**Table of mean nearest-neighbour distance, formation energy and density for crystals that contain oxygen**

We calculated the mean nearest-neighbour distance, formation energy and density of 15 crystals that contain oxygen with PBE, using GPAW, and list them in the following table. Unlike the calculated columns, the mean atomic mass comes from the formula.

| crystal | structure | mean nearest-neighbour distance (Å) | mean atomic mass (u) | formation energy (eV/atom) | density (g/cm³) |
|---|---|---|---|---|---|
| CaSnSO2 | P4/mmm | 2.305 | 44.6 | -1.5360 | 4.362 |
| Zr2NbO6 | P-3m1 | 2.177 | 41.3 | -3.0093 | 6.325 |
| LiBiO3 | R-3c | 1.984 | 52.8 | -1.1902 | 7.064 |
| SiSb2O5 | Cmc2_1 | 1.831 | 44.0 | -1.7675 | 5.171 |
| Cs3NbO8 | I-42m | 1.926 | 51.6 | -1.4145 | 4.269 |
| ZnO | zinc blende | 2.000 | 40.7 | -1.4125 | 5.484 |
| HfAl2PbO6 | R32 | 1.992 | 53.6 | -2.4735 | 8.250 |
| ZrTiO4 | Cmmm | 2.006 | 33.8 | -3.1700 | 4.755 |
| IrWO6 | P4/mmm | 1.895 | 59.0 | -1.3113 | 7.183 |
| ScTaPb2O6 | Pmm2 | 2.059 | 73.6 | -2.3272 | 8.652 |
| Mg6ZnCd3O10 | Pm | 2.164 | 35.4 | -1.9894 | 5.422 |
| AlGaIn2O6 | P-6m2 | 1.991 | 42.2 | -1.9493 | 5.994 |
| InCu7O4 | C2/m | 1.917 | 52.0 | -0.3889 | 5.809 |
| SrCaTi2O6 | P4mm | 2.032 | 31.9 | -3.0933 | 4.349 |
| HfSn3O8 | Cmmm | 2.088 | 55.2 | -2.0764 | 7.270 |

Of all entries, ScTaPb2O6 has the highest density, at 8.652 g/cm³, and Cs3NbO8 the lowest density, at 4.269 g/cm³. A higher density mostly goes with a higher mean atomic mass, though not in every case. The trend does not hold for ZnO and Cs3NbO8, among others: ZnO has the higher density of the two (5.484 g/cm³ against 4.269 g/cm³) but a lower mean atomic mass (40.7 u against 51.6 u). The atoms in Cs3NbO8 take up more room than those in ZnO, at 20.1 Å³ per atom against 12.3 Å³. That is why Cs3NbO8 is the less dense crystal despite its heavier atoms. A further departure occurs for Zr2NbO6 and CaSnSO2: although Zr2NbO6 has a higher density (6.325 g/cm³ versus 4.362 g/cm³), its mean atomic mass (41.3 u) is lower than that of CaSnSO2 (44.6 u). CaSnSO2 is less dense than Zr2NbO6 even though its atoms are heavier. The reason is that they take up more room, with a volume per atom of 17.0 Å³ against 10.8 Å³. The calculations say nothing about whether every one of these crystals can be made. Some are purely hypothetical.